The following table gives the formation energy, bulk modulus and volume per atom for 10 crystals of space group Cm. Every entry is the result of a SevenNet-0 calculation performed with SevenNet 0.13.0.

| crystal | formation energy (eV/atom) | bulk modulus (GPa) | volume per atom (Å³) |
|---|---|---|---|
| AlGa2InSb4 | −0.14 | 40.48 | 31.71 |
| Al3In3Sb4As2 | −0.19 | 45.11 | 30.58 |
| CuAgSi4As6 | −0.04 | 61.46 | 22.01 |
| Al2GaAsP2 | −0.53 | 77.00 | 21.70 |
| Nb3SbO10 | −2.19 | 89.84 | 14.83 |
| Al2CuAg | −0.12 | 110.45 | 15.18 |
| Mg2Zn3O5 | −1.94 | 122.42 | 12.36 |
| Y2Sc3InN6 | −1.50 | 175.24 | 12.88 |
| Hf2TaNi2Si3 | −0.83 | 189.14 | 14.80 |
| TaW3Mo3 | −0.12 | 265.03 | 16.37 |

The bulk modulus ranges from 40.48 GPa for AlGa2InSb4 to 265.03 GPa for TaW3Mo3. A larger volume per atom goes, in most cases, with a lower bulk modulus. Consider TaW3Mo3 and Mg2Zn3O5. The volume per atom is 16.37 Å³ for TaW3Mo3 and 12.36 Å³ for Mg2Zn3O5, so TaW3Mo3 has the larger volume per atom. Its bulk modulus, however, is higher: 265.03 GPa, as against 122.42 GPa. Calculations of this kind do not show whether all of these crystals can be made, and some of them exist only on paper.